Below are the longitudinal speed of sound, maximum zone-centre phonon frequency without LO shift, mean nearest-neighbour distance and elastic constant C44 of 11 crystals that contain sodium. The calculations used PET-OMAD-S as implemented in UPET 0.3.1.

```
crystal	structure	longitudinal speed of sound (km/s)	max. phonon at Γ, no LO shift (cm⁻¹)	mean nearest-neighbour distance (Å)	C44 (GPa)
NaAg4Sb2	R-3m	2.85	155	2.86	9.63
NaFeAs	P4/nmm	4.25	304	2.53	25.46
NaPb3	Cu3Au type	2.35	139	3.43	17.40
BaNaAs	P-6m2	3.31	235	3.05	9.16
NaZn3	Cu3Au type	3.42	235	2.87	31.64
NaAgHgTe2	P-4m2	2.86	197	2.88	13.27
NaBe2Ge2	P4/nmm	5.42	546	2.45	31.49
Na2Tl	P6/mmm	2.29	163	3.16	3.95
NaTaN2	R-3m	5.65	664	2.20	50.74
NaGe2	CdI2 type	3.62	244	2.69	10.48
Na2InCuP2	P-4m2	4.25	296	2.71	21.12
```

The longitudinal speed of sound is highest for NaTaN2, at 5.65 km/s, and lowest for Na2Tl, at 2.29 km/s. Compared pair by pair, the crystal whose maximum zone-centre phonon frequency without LO shift is higher usually has the higher longitudinal speed of sound too. The tendency does not hold for Na2Tl and NaAg4Sb2. Although Na2Tl has a higher maximum zone-centre phonon frequency without LO shift (163 cm⁻¹ against 155 cm⁻¹), its longitudinal speed of sound of 2.29 km/s is lower than the 2.85 km/s of NaAg4Sb2.